We compute the band gap and ionisation energy of 14 films with (11-20) faces with HSEsol, using VASP 6.6.1, and collect the results in the table. A relaxation with PBE precedes these calculations and fixes the structures.

| crystal | crystal structure | film | band gap (eV) | ionisation energy (eV) |
|---|---|---|---|---|
| YAlO3(11-20) | R-3c | 10.6 Å | 5.498 | 7.65 |
| CsNaF2(11-20) | R-3m | 7.6 Å | 6.258 | 7.15 |
| Cd2SeS(11-20) | P3m1 | 4.3 Å | 3.142 | 6.70 |
| AlIn2AsP2(11-20) | P3m1 | 4.2 Å | 2.586 | 6.00 |
| Al3As2P(11-20) | P3m1 | 8.0 Å | 1.871 | 6.00 |
| Si3SnC4(11-20) | R3m | 6.4 Å | 1.248 | 5.78 |
| Al2InP2N(11-20) | P3m1 | 5.6 Å | 1.398 | 5.72 |
| AlIn2As3(11-20) | P3m1 | 6.4 Å | 1.048 | 5.56 |
| In3SbAsP(11-20) | P3m1 | 8.9 Å | 1.368 | 5.32 |
| GeTe(11-20) | R3m | 10.6 Å | 0.966 | 5.24 |
| GaInSbAs(11-20) | R3m | 8.8 Å | 1.343 | 5.17 |
| ScInN2(11-20) | R-3m | 6.6 Å | 1.254 | 5.02 |
| SnPb2SeS2(11-20) | P3m1 | 8.5 Å | 1.578 | 4.87 |
| Mg3SeO2(11-20) | P-3m1 | 9.9 Å | 0.618 | 4.36 |

The ionisation energy ranges from 4.36 eV for Mg3SeO2(11-20) to 7.65 eV for YAlO3(11-20). Crystals with a larger band gap mostly have a higher ionisation energy as well.

An exception is SnPb2SeS2(11-20), whose band gap of 1.578 eV is larger than that of Si3SnC4(11-20) (1.248 eV), while its ionisation energy, 4.87 eV, is lower than that of Si3SnC4(11-20), 5.78 eV. A similar exception appears for GaInSbAs(11-20) and AlIn2As3(11-20): the band gap of GaInSbAs(11-20) is larger than that of AlIn2As3(11-20) (1.343 eV against 1.048 eV), but the ionisation energy of GaInSbAs(11-20) is lower (5.17 eV against 5.56 eV).